For 14 crystals that contain tellurium I calculated the volume per atom, minimum direct gap, formation energy and maximum zone-centre phonon frequency without LO shift with PBE, using the unnamed plane-wave code, and collected the results below.

```
crystal	structure	volume per atom (Å³)	minimum direct gap (eV)	formation energy (eV/atom)	max. phonon at Γ, no LO shift (cm⁻¹)
CdTe	wurtzite	36.269	0.615	-0.458	134
Sn4PbTe4Se	I4mm	32.740	0.241	-0.325	135
GeTe	R3m	28.165	0.766	-0.093	137
GeSn2Te2Se	P3m1	29.910	0.383	-0.256	155
MgPb2TeSe2	Immm	28.719	1.275	-0.659	168
Zn2Cd2Te3Se	R3m	31.197	0.426	-0.491	184
Pb3TeS2	P-3m1	29.672	0.624	-0.489	212
MgCdTe2	P-4m2	35.335	1.378	-0.669	246
Zn3HgTe2SeS	Cm	27.178	0.337	-0.456	249
Mg2ZnCdTe4	Pm	33.642	1.395	-0.659	251
Mg2Pb2TeSe3	P3m1	35.017	1.810	-0.730	277
Mg2Cd2TeSe3	P3m1	30.061	0.926	-0.848	297
Be3CdTe2S2	R3m	21.403	1.380	-0.517	585
NaSrLaTeO6	F-43m	13.585	2.977	-2.135	750
```

The highest formation energy belongs to GeTe (−0.093 eV/atom), the lowest to NaSrLaTeO6 (−2.135 eV/atom). Minimum direct gap and formation energy tend to move in opposite directions here. The crystals with a larger minimum direct gap mostly show a lower formation energy. Mg2ZnCdTe4 and Mg2Cd2TeSe3 go against this. Mg2ZnCdTe4 has the larger minimum direct gap of the two (1.395 eV against 0.926 eV), yet its formation energy is higher: −0.659 eV/atom against −0.848 eV/atom.

Volumes from PBE tend to be a little larger than measured ones, which makes the densities a little too low.